# Calculated surface energy, mean nearest-neighbour distance and band gap of films with (100) faces that contain antimony

I calculated the surface energy, mean nearest-neighbour distance and band gap for 6 films with (100) faces that contain antimony with LDA, using CP2K 2026.2, and list the results below.

```
crystal          crystal structure   film  surface energy (J/m²)  mean nearest-neighbour distance (Å)  band gap (eV)
CoSbS(100)                  Pmn2_1  9.1 Å                  1.393                                 2.22            0.0
BSbO4(100)                     I-4  9.6 Å                  1.193                                 1.52            2.5
Al2InSbAs2(100)               Imm2  8.4 Å                  0.698                                 2.49            0.8
AlGa4Sb5(100)                 Imm2  6.5 Å                  0.693                                 2.62            0.0
In3SbAsP(100)                 Imm2  8.6 Å                  0.599                                 2.60            0.6
Ga2BSb2As(100)                Imm2  4.0 Å                  0.533                                 2.21            0.9
```

The mean nearest-neighbour distance is largest for AlGa4Sb5(100) and smallest for BSbO4(100). As a rule, a larger mean nearest-neighbour distance goes with a smaller band gap here, with some exceptions. In3SbAsP(100) goes against this. Its mean nearest-neighbour distance is larger than that of CoSbS(100) (2.60 Å against 2.22 Å), yet its band gap is larger (0.6 eV against 0.0 eV).